# Volume per atom and density of states near the Fermi level of crystals of space group P-6m2

The table below lists the volume per atom and density of states near the Fermi level of 10 crystals of space group P-6m2, calculated with revPBE in SIESTA 5.4.2. The column with the mean atomic mass is derived from the formula, not from the calculated results.

| crystal | volume per atom (Å³) | mean atomic mass (u) | DOS within 0.2 eV of the Fermi level (states/eV per atom) |
|---|---|---|---|
| Sc2TiAgN4 | 13.50 | 37.7 | 0.20 |
| Cr4MoN5 | 8.64 | 37.4 | 0.74 |
| Na2CuSbO4 | 15.04 | 36.9 | 0.26 |
| Ti4MoN5 | 10.03 | 35.7 | 0.79 |
| Na2AgSbO4 | 16.35 | 42.5 | 0.25 |
| W4MoN5 | 10.44 | 90.1 | 0.59 |
| Mg2Zn | 20.05 | 38.0 | 0.35 |
| HfNbN2 | 11.44 | 74.9 | 0.35 |
| ZrNbN2 | 11.58 | 53.0 | 0.40 |
| Al5CuAg4 | 16.67 | 63.0 | 0.28 |

Volume per atom and density of states near the Fermi level run roughly against each other: the crystals with a larger volume per atom mostly have a lower density of states near the Fermi level. A counterexample is given by Mg2Zn and Sc2TiAgN4. Although Mg2Zn has the larger volume per atom (20.05 Å³ against 13.50 Å³), a higher density of states near the Fermi level is obtained for it (0.35 states/eV per atom against 0.20 states/eV per atom). In terms of volume per atom, Mg2Zn comes out on top with 20.05 Å³, and Cr4MoN5 at the bottom with 8.64 Å³. With revPBE, a slight overestimate of the volume is usual, which makes the densities slightly too low.